Computed refractive index and lattice parameter c for crystals of space group P2_1/m that contain hydrogen

Here we have 6 crystals of space group P2_1/m that contain hydrogen. For each one, the refractive index and lattice parameter c were calculated with PBE in VASP.

| crystal | long-wavelength refractive index | c (Å) |
|---|---|---|
| KPH2 | 1.78 | 7.12 |
| KH2N | 1.63 | 6.34 |
| Li4H3IO3 | 1.61 | 6.97 |
| Li4H3BrO3 | 1.55 | 6.55 |
| NaHO | 1.53 | 5.98 |
| Li4H3ClO3 | 1.52 | 6.27 |

Put the refractive index next to the lattice parameter c. Where the refractive index is higher, the lattice parameter c is mostly larger as well. Compare KH2N with Li4H3IO3. The refractive index is 1.63 for KH2N and 1.61 for Li4H3IO3. The lattice parameter c is 6.34 Å for KH2N and 6.97 Å for Li4H3IO3. So here the trend breaks, since the lattice parameter c of KH2N is smaller.